Volume per atom, density of states near the Fermi level and density of crystals of two elements

Below are the volume per atom, density of states near the Fermi level and density for 11 crystals of two elements. All values come from PBE calculations that I ran in VASP 6.6.1. As usual for PBE, the densities are probably slightly too low because the volumes are slightly too large.

| crystal | volume per atom (Å³) | DOS within 0.2 eV of the Fermi level (states/eV per atom) | density (g/cm³) |
|---|---|---|---|
| BaO2 (fluorite) | 20.0 | 3.139 | 4.68 |
| CaRh2 (cubic Laves) | 18.0 | 1.094 | 7.55 |
| LaBi (CsCl type) | 33.2 | 0.960 | 8.69 |
| YTe (rock salt) | 29.3 | 0.589 | 6.13 |
| TiAu (P4/nmm) | 17.1 | 0.545 | 11.87 |
| VSi2 (Fddd) | 12.8 | 0.496 | 4.64 |
| Ga2Ir (P4/mmm) | 17.9 | 0.451 | 10.25 |
| Al3Cu (Cmmm) | 15.1 | 0.351 | 3.96 |
| WB (I4_1/amd) | 10.5 | 0.310 | 15.39 |
| HfNi3 (P6_3/mmc) | 12.9 | 0.257 | 11.38 |
| MnO2 (rutile) | 9.4 | 0.189 | 5.11 |

The density of states near the Fermi level ranges from 0.189 states/eV per atom for MnO2 to 3.139 states/eV per atom for BaO2. In general, a larger volume per atom goes with a higher density of states near the Fermi level in this set, with some exceptions. An example against the trend: LaBi has a larger volume per atom than BaO2, 33.2 Å³ compared with 20.0 Å³, and still a lower density of states near the Fermi level, 0.960 states/eV per atom compared with 3.139 states/eV per atom.